### Crystals of space group P6_3/mmc compared by density of states near the Fermi level, mean nearest-neighbour distance and maximum atomic spin moment

For 10 crystals of space group P6_3/mmc we calculated the density of states near the Fermi level, mean nearest-neighbour distance and maximum atomic spin moment with PBEsol, using VASP 6.6.1. The results are collected in the table below.

```
crystal  DOS within 0.2 eV of the Fermi level (states/eV per atom)  mean nearest-neighbour distance (Å)  max. spin moment of an atom (μB)
BaFeO3                                                         0.3                                2.068                              1.67
LaCrGe3                                                        0.3                                2.593                              1.40
TiAs                                                           0.4                                2.535                              0.22
Fe2Pb                                                          1.0                                2.597                              2.63
Zr2VN                                                          1.0                                2.419                              1.09
FeGe                                                           1.1                                2.321                              1.89
Fe2Pd                                                          1.2                                2.462                              2.86
Fe3Mo                                                          1.2                                2.457                              0.41
FeTe                                                           1.3                                2.524                              2.20
V3Si                                                           1.4                                2.582                              0.11
```

In this table, maximum atomic spin moment and mean nearest-neighbour distance show no clear relation to each other.